Results for crystals of two elements: band gaps

The table below lists the band gaps of 6 crystals of two elements, as calculated with revPBE+D3(BJ) in Quantum ESPRESSO. The geometries entering the workflow had already been relaxed using PBEsol, not the method of the property calculations. No calculation is needed for the mean atomic mass, since it follows from the formula alone.

\begin{tabular}{lrr}
\hline
crystal & band gap (eV) & mean atomic mass (u) \\
\hline
SiO2 (I4\_1/amd) & 6.248 & 20 \\
Si3N4 (P6\_3/m) & 4.384 & 20 \\
SnO2 (P3\_221) & 1.928 & 50 \\
MgZn (Amm2) & 0.000 & 45 \\
CaSi (Cmcm) & 0.000 & 34 \\
Sr5Bi3 (P6\_3/mcm) & 0.000 & 133 \\
\hline
\end{tabular}

For most pairs of crystals in the table, the one whose mean atomic mass is higher has the smaller band gap. The tendency does not hold for SnO2 and CaSi. Here the crystal with the higher mean atomic mass is SnO2 (50 u against 34 u), but the band gap of SnO2 (1.928 eV) is larger than that of CaSi (0.000 eV).